**Computed minimum direct gap and surface energy for films that contain arsenic**

Calculated values of the minimum direct gap and surface energy are reported here for 9 films that contain arsenic. All calculations used PBEsol as implemented in VASP.

```
crystal,crystal structure,film,minimum direct gap (eV),surface energy (J/m²)
GaInAsP(11-20),R3m,6.1 Å,0.550,0.627
AlB4As5(11-20),R3m,7.0 Å,0.769,1.073
AlGaInAs3(100),Imm2,10.3 Å,0.944,0.675
Tl3AsSe3(11-20),R3m,9.8 Å,1.044,0.256
Ga2AsP(110),I-42d,17.7 Å,1.145,0.805
Al4GaAs5(010),Imm2,10.1 Å,1.373,0.810
Al5InAs3P3(010),Cm,12.0 Å,1.460,0.843
Al2InAsP2(100),Imm2,4.0 Å,1.958,0.668
Na3AsS4(001),I-43m,7.0 Å,2.159,0.288
```

No clear relation between surface energy and minimum direct gap is evident in this table. A mean minimum direct gap of 1.003 eV is found for the 4 entries that contain gallium, as against 1.478 eV for the others.